In this section we look at 10 mercury-doped crystals, whose change in volume per atom and maximum gap near the Fermi level were calculated with PBEsol in VASP and are given in the table below.

```
crystal     crystal structure                                                               defect  change in volume (%)  max. gap near the Fermi level (eV)
Li2ZrTeO6                  R3                                           Hg-doped, cell of 40 atoms                   4.2                                2.53
AlGaInP3                 P3m1                                           Hg-doped, cell of 36 atoms                   0.9                                0.85
Cu2O                    Pn-3m                                           Hg-doped, cell of 24 atoms                   4.0                                0.28
Al2Ga3InN6               P3m1                                           Hg-doped, cell of 48 atoms                   1.5                                0.97
AlAs                   Cmc2_1  Hg-doped, −1% biaxial strain in the (10-10) plane, cell of 32 atoms                   0.8                                1.31
InAlN2                  I-42d                                           Hg-doped, cell of 40 atoms                   2.5                                0.67
Al4GaSb5                 Imm2                                           Hg-doped, cell of 30 atoms                   0.7                                0.77
Sc3InN4                  P2/c                                           Hg-doped, cell of 32 atoms                   0.6                                0.87
AlGa2As2P               I-4m2                                           Hg-doped, cell of 30 atoms                   1.2                                1.01
AlGaIn2P4               P-4m2                                           Hg-doped, cell of 32 atoms                   1.1                                1.01
```

Within this set of crystals, the maximum gap near the Fermi level and the change in volume per atom vary without any clear connection between them. The maximum gap near the Fermi level is largest for Hg-doped Li2ZrTeO6, where it reaches 2.53 eV, and smallest for Hg-doped Cu2O, where it comes to 0.28 eV.